Calculated effective hole mass and effective electron mass for crystals of space group Pnma

Calculations with r2SCAN in VASP 6.6.1 gave the effective hole mass and effective electron mass of 11 crystals of space group Pnma shown in the table.

| crystal | hole mass (mₑ) | electron mass (mₑ) |
|---|---|---|
| KBaI3 | 1.2 | 0.4 |
| ZrO2 | 1.2 | 1.2 |
| As2Se3 | 0.4 | 0.2 |
| K2ZrO3 | 2.4 | 0.5 |
| CuSbS2 | 6.1 | 0.4 |
| CsPbI3 | 1.0 | 0.5 |
| SrHgO2 | 0.7 | 0.4 |
| Mg2SiO4 | 2.1 | 0.4 |
| Sc2Se3 | 0.5 | 0.6 |
| AlGaO3 | 1.8 | 0.3 |
| Ba2CdO3 | 2.1 | 0.4 |

The largest effective hole mass in the table is that of CuSbS2 (6.1 mₑ), the smallest that of As2Se3 (0.4 mₑ). In this table, effective electron mass does not follow effective hole mass in any clear way.